The table lists the Fermi velocity and mean nearest-neighbour distance of 13 crystals of two elements, calculated with PBE in CP2K 2026.2. The mean atomic mass given for each crystal follows from its formula alone.

\begin{tabular}{lrrrr}
\hline
crystal & structure & mean atomic mass (u) & mean Fermi velocity (×10⁵ m/s) & mean nearest-neighbour distance (Å) \\
\hline
TiTe & NiAs type & 88 & 2.00 & 2.81 \\
ZrTa & P-3m1 & 136 & 2.75 & 2.99 \\
V2N & R-3m & 39 & 2.90 & 2.00 \\
AgPt & CsCl type & 151 & 3.57 & 2.79 \\
TaSn & P-3m1 & 150 & 3.67 & 2.78 \\
TiNb & CsCl type & 70 & 3.78 & 2.83 \\
CoSi2 & CdI2 type & 38 & 4.20 & 2.33 \\
MnAl & P4/mmm & 41 & 4.81 & 2.64 \\
MoS3 & ReO3 type & 48 & 5.23 & 2.34 \\
MoP & NiAs type & 63 & 5.85 & 2.46 \\
WMo3 & P2/m & 118 & 7.11 & 2.73 \\
PtSi & CsCl type & 112 & 9.23 & 2.67 \\
HgPb & R-3m & 204 & 10.15 & 3.37 \\
\hline
\end{tabular}

The mean nearest-neighbour distance ranges from 2.00 Å for V2N to 3.37 Å for HgPb. As a rule, though not always, a larger mean nearest-neighbour distance comes with a higher mean atomic mass. TiNb and TaSn run against this trend. The mean nearest-neighbour distance of TiNb is larger (2.83 Å versus 2.78 Å), while its mean atomic mass is lower (70 u versus 150 u). MnAl and PtSi are well matched in mean nearest-neighbour distance (2.64 Å, 2.67 Å) yet far apart in mean atomic mass (41 u, 112 u).